For 9 sheets that contain lead, the band gap, density of states near the Fermi level and mean nearest-neighbour distance were calculated with PBE in VASP 6.6.1 and are given in the table.

| crystal | band gap (eV) | DOS within 0.2 eV of the Fermi level (states/eV per atom) | mean nearest-neighbour distance (Å) |
|---|---|---|---|
| GePbTeC | 0.000 | 0.230 | 2.2885 |
| TaPbPCl | 0.000 | 0.314 | 2.5609 |
| In2GePbI2 | 0.000 | 0.511 | 3.0403 |
| SiSnPbC | 0.000 | 0.251 | 2.2136 |
| PbTeS | 0.000 | 0.947 | 2.9207 |
| Fe2GePbI2 | 0.000 | 0.814 | 2.6702 |
| HfPbTe2Se2 | 0.000 | 0.397 | 2.7652 |
| CuPbO2 | 0.000 | 0.241 | 2.0615 |
| Ga2GePbI2 | 0.000 | 0.533 | 2.9044 |

Density of states near the Fermi level and mean nearest-neighbour distance tend to rise together in this table. Compare Fe2GePbI2 with In2GePbI2: density of states near the Fermi level 0.814 states/eV per atom against 0.511 states/eV per atom, mean nearest-neighbour distance 2.6702 Å against 3.0403 Å. The density of states near the Fermi level of Fe2GePbI2 is higher, yet its mean nearest-neighbour distance is smaller. Mean nearest-neighbour distance ranges from 2.0615 Å for CuPbO2 to 3.0403 Å for In2GePbI2.